Maximum atomic spin moment and substitution energy, indium-doped crystals

Table lists 9 indium-doped crystals with maximum atomic spin moment and substitution energy, calculated with PBEsol in VASP 6.6.1.

| crystal | crystal structure | defect | max. spin moment of an atom (μB) | substitution energy (eV) |
|---|---|---|---|---|
| NaSnN | P6_3mc | In-doped, cell of 24 atoms | 0.17 | 0.954 |
| KAlSiO4 | P31c | In-doped, cell of 42 atoms | 0.13 | 7.934 |
| Mg3CdS4 | R3m | In-doped, −1.5% biaxial strain in the (111) plane, cell of 32 atoms | 0.23 | 1.267 |
| Mg3ZnGe2O8 | R-3m | In-doped, cell of 28 atoms | 0.17 | 2.838 |
| CeMgPd | P-62m | In-doped, cell of 27 atoms | 0.67 | 1.104 |
| ZnCdSiO4 | I2_12_12_1 | In-doped, cell of 28 atoms | 0.16 | 6.861 |
| PbCl2 | Pnma | In-doped, cell of 24 atoms | 0.39 | 1.260 |
| K2MoCl6 | Fm-3m | In-doped, cell of 36 atoms | 1.35 | -0.382 |
| MgSnO3 | R-3 | In-doped, cell of 40 atoms | 0.10 | 2.581 |

The highest substitution energy belongs to In-doped KAlSiO4 (7.934 eV) and the lowest to In-doped K2MoCl6 (-0.382 eV). Where the substitution energy is higher, the maximum atomic spin moment is mostly smaller. In-doped ZnCdSiO4 and In-doped MgSnO3 go against the trend. Substitution energy: 6.861 eV and 2.581 eV. Maximum atomic spin moment: 0.16 μB and 0.10 μB, so the maximum atomic spin moment of In-doped ZnCdSiO4 is larger. Crystals that contain oxygen: 4, mean substitution energy 5.053 eV. All others: mean 0.841 eV. The defects considered carry no charge, and their energies assume atoms exchanged with the pure elements.